The distance to the site's neighbours, maximum gap near the Fermi level and change in volume per atom shown below for 15 point defects in crystals that contain indium were calculated with r2SCAN, with every run done in VASP.

| crystal | crystal structure | defect | mean distance to neighbours (Å) | max. gap near the Fermi level (eV) | change in volume (%) |
|---|---|---|---|---|---|
| ScZnInO4 | R3m | B-doped, cell of 28 atoms | 1.51 | 2.3 | -0.619 |
| Sc2AlInN4 | Cm | 12.5% Hf | 2.22 | 1.6 | 0.187 |
| Al2InP3 | P3m1 | Zn-doped, cell of 24 atoms | 2.38 | 1.6 | -0.399 |
| Ga2InP3 | P3m1 | Zn-doped, cell of 24 atoms | 2.38 | 1.5 | -0.379 |
| AlGa2In2P5 | R3m | Zn-doped, cell of 30 atoms | 2.39 | 1.2 | -0.274 |
| Al5InP6 | C222 | Ge-doped, cell of 24 atoms | 2.49 | 1.2 | 1.204 |
| InAlN2 | R3m | O-doped, cell of 28 atoms | 2.09 | 1.1 | 0.350 |
| Al2In3P5 | R3m | Sn-doped, cell of 30 atoms | 2.64 | 0.9 | 1.743 |
| InAgS2 | Pna2_1 | Br-doped, cell of 32 atoms | 2.90 | 0.9 | 2.659 |
| AlIn2As3 | Imm2 | Ge-doped, cell of 30 atoms | 2.52 | 0.4 | 1.272 |
| AlIn5As4P2 | Pm | Si-doped, cell of 24 atoms | 2.56 | 0.4 | -0.273 |
| CuInS2 | I-42d | Ir-doped, cell of 40 atoms | 2.30 | 0.4 | -1.639 |
| InAgSe2 | I-42d | Si-doped, cell of 40 atoms | 2.33 | 0.4 | -0.892 |
| InN | zinc blende | Ti-doped, cell of 32 atoms | 1.96 | 0.3 | -1.089 |
| InAs | I-4m2 | 25% Cd, −1.5% biaxial strain in the (001) plane | 2.63 | 0.2 | 0.187 |

Where the distance to the site's neighbours is larger, the change in volume per atom is usually larger too. The rule does not hold for every pair. Although Zn-doped Al2InP3 has the larger distance to the site's neighbours (2.38 Å, compared with 2.09 Å for O-doped InAlN2), its change in volume per atom of -0.399 % is smaller than the 0.350 % of O-doped InAlN2. The largest change in volume per atom in the table, 2.659 %, is found for Br-doped InAgS2. At the other end, Ir-doped CuInS2 has the smallest change in volume per atom, -1.639 %.